**Minimum direct gap and mean nearest-neighbour distance of crystals that contain tellurium**

This page collects the calculated minimum direct gap and mean nearest-neighbour distance of 6 crystals that contain tellurium, obtained with r2SCAN-L in VASP 6.6.1.

| crystal | minimum direct gap (eV) | mean nearest-neighbour distance (Å) |
|---|---|---|
| Zn3TeS2 (P3m1) | 0.58 | 2.3790 |
| Cd3TeS2 (P3m1) | 0.19 | 2.5977 |
| GeTe2 (P4_12_12) | 1.01 | 2.6029 |
| MgTe (R3m) | 3.02 | 2.7847 |
| MgHgTe2 (I-42d) | 1.10 | 2.8038 |
| Ca2MgTe3 (Cc) | 3.13 | 2.8748 |

Where the mean nearest-neighbour distance is larger, the minimum direct gap is usually larger too. Compare Cd3TeS2 and Zn3TeS2: the mean nearest-neighbour distance of Cd3TeS2 is larger (2.5977 Å against 2.3790 Å), but its minimum direct gap is smaller (0.19 eV against 0.58 eV).

MgTe and MgHgTe2 have nearly the same mean nearest-neighbour distance (2.7847 Å and 2.8038 Å) but clearly different minimum direct gap: 3.02 eV against 1.10 eV. Ca2MgTe3 tops the table in mean nearest-neighbour distance with 2.8748 Å, while Zn3TeS2 is at the bottom with 2.3790 Å.